# Films with (001) faces: surface energy, mean nearest-neighbour distance, work function and density of states near the Fermi level

For 7 films with (001) faces, the table gives the surface energy, mean nearest-neighbour distance, work function and density of states near the Fermi level as calculated with PW91 in SIESTA.

```json
[
  {"crystal": "OsO2(001)", "crystal structure": "rutile", "film": "6.4 Å", "surface energy (J/m²)": 2.110, "mean nearest-neighbour distance (Å)": 1.894, "work function (eV)": 3.950, "DOS within 0.2 eV of the Fermi level (states/eV per atom)": 0.5},
  {"crystal": "Cr3S4(001)", "crystal structure": "C2/m", "film": "16.2 Å", "surface energy (J/m²)": 1.412, "mean nearest-neighbour distance (Å)": 2.330, "work function (eV)": 5.056, "DOS within 0.2 eV of the Fermi level (states/eV per atom)": 0.3},
  {"crystal": "PtSi(001)", "crystal structure": "Pnma", "film": "9.0 Å", "surface energy (J/m²)": 1.538, "mean nearest-neighbour distance (Å)": 2.428, "work function (eV)": 4.738, "DOS within 0.2 eV of the Fermi level (states/eV per atom)": 0.4},
  {"crystal": "Cu(001)", "crystal structure": "fcc", "film": "8.9 Å", "surface energy (J/m²)": 1.757, "mean nearest-neighbour distance (Å)": 2.534, "work function (eV)": 4.326, "DOS within 0.2 eV of the Fermi level (states/eV per atom)": 0.3},
  {"crystal": "ZrNi(001)", "crystal structure": "Cmcm", "film": "6.1 Å", "surface energy (J/m²)": 2.127, "mean nearest-neighbour distance (Å)": 2.577, "work function (eV)": 3.328, "DOS within 0.2 eV of the Fermi level (states/eV per atom)": 1.1},
  {"crystal": "TiW4(001)", "crystal structure": "C2/m", "film": "8.2 Å", "surface energy (J/m²)": 3.849, "mean nearest-neighbour distance (Å)": 2.615, "work function (eV)": 3.562, "DOS within 0.2 eV of the Fermi level (states/eV per atom)": 1.0},
  {"crystal": "WMo2(001)", "crystal structure": "Fmmm", "film": "13.3 Å", "surface energy (J/m²)": 2.903, "mean nearest-neighbour distance (Å)": 2.697, "work function (eV)": 4.143, "DOS within 0.2 eV of the Fermi level (states/eV per atom)": 0.8}
]
```

In most cases, a crystal whose surface energy is higher also has a larger mean nearest-neighbour distance. OsO2(001) and PtSi(001) run against this tendency. OsO2(001) has the higher surface energy, 2.110 J/m² against 1.538 J/m², but its mean nearest-neighbour distance, 1.894 Å, is smaller than the 2.428 Å of PtSi(001).

The mean nearest-neighbour distance ranges from 1.894 Å for OsO2(001) to 2.697 Å for WMo2(001). OsO2(001) and ZrNi(001) have nearly the same surface energy (2.110 J/m² and 2.127 J/m²) but clearly different values of mean nearest-neighbour distance (1.894 Å and 2.577 Å).